**Calculated minimum direct gaps of crystals that contain selenium**

Below are the minimum direct gaps of 11 crystals that contain selenium. They were calculated with PBE. The program was SIESTA 5.4.2. The structures used here were not relaxed with the same method. Their relaxation had been done with PBEsol. The mean atomic mass is fixed by the composition. It was not calculated.

```
crystal            mean atomic mass (u)  minimum direct gap (eV)
Pb4Se3S (P4/mmm)                 137.22                      0.3
Pb3TeSe2 (P2_1/m)                151.19                      0.5
HgPb3Te3Se (Amm2)                160.50                      0.5
Pb3Te2Se (Immm)                  159.30                      0.5
Sc4Te3Se3 (C2)                    79.95                      0.8
CdPb2TeSe2 (Imm2)                135.39                      1.0
Cd6SeS5 (P3m1)                    76.14                      1.0
KLiNb2Se4 (P-3m1)                 68.47                      1.4
Li3AuSe2 (Cmme)                   62.62                      1.4
Rb2SeI3Cl3 (R3m)                  81.88                      1.5
Al6SeC3S2 (P31m)                  28.42                      2.0
```

Where the mean atomic mass is higher, the minimum direct gap is usually smaller. HgPb3Te3Se and Pb4Se3S go against this tendency. The mean atomic mass of HgPb3Te3Se is higher, at 160.50 u against 137.22 u. Yet its minimum direct gap is larger, at 0.5 eV against 0.3 eV. Consider the 5 crystals that contain lead. Their minimum direct gap has a mean of 0.6 eV. The other crystals have a mean minimum direct gap of 1.4 eV.